Densities of states near the Fermi level for crystals of two elements

This table collects 16 crystals of two elements together with their densities of states near the Fermi level. The values come from calculations with r2SCAN+rVV10, run in VASP 6.6.1. Keep in mind that the structures were first relaxed with LDA, and only then were the values calculated with another method. The mean atomic mass only depends on which atoms are in the formula, so it is not part of the calculated results.

| crystal | structure | DOS within 0.2 eV of the Fermi level (states/eV per atom) | mean atomic mass (u) |
|---|---|---|---|
| TaW5 | P2/m | 0.34 | 183 |
| Ta3Nb2 | C2/m | 1.24 | 146 |
| Hf4Nb3 | Imm2 | 1.23 | 142 |
| Hf2Cu | I4/mmm | 0.45 | 140 |
| TaMo5 | P2/m | 0.46 | 110 |
| WB | I4_1/amd | 0.28 | 97 |
| Sn3C | P-3m1 | 0.37 | 92 |
| Fe2Pd3 | R-3m | 0.73 | 86 |
| CoMo2 | fluorite | 1.19 | 84 |
| CoPd | R-3m | 0.96 | 83 |
| InSi | zinc blende | 0.62 | 71 |
| Ti2Ag | I4/mmm | 0.61 | 68 |
| NbN | zinc blende | 0.62 | 53 |
| NbN | wurtzite | 0.25 | 53 |
| GaSi | zinc blende | 0.54 | 49 |
| VN | zinc blende | 0.92 | 32 |

The density of states near the Fermi level runs from 0.25 states/eV per atom for NbN (wurtzite) up to 1.24 states/eV per atom for Ta3Nb2. The density of states near the Fermi level does not follow the mean atomic mass in any clear way for these crystals. Hf4Nb3 and Hf2Cu are close in mean atomic mass, 142 u against 140 u, yet they differ clearly in density of states near the Fermi level, 1.23 states/eV per atom against 0.45 states/eV per atom.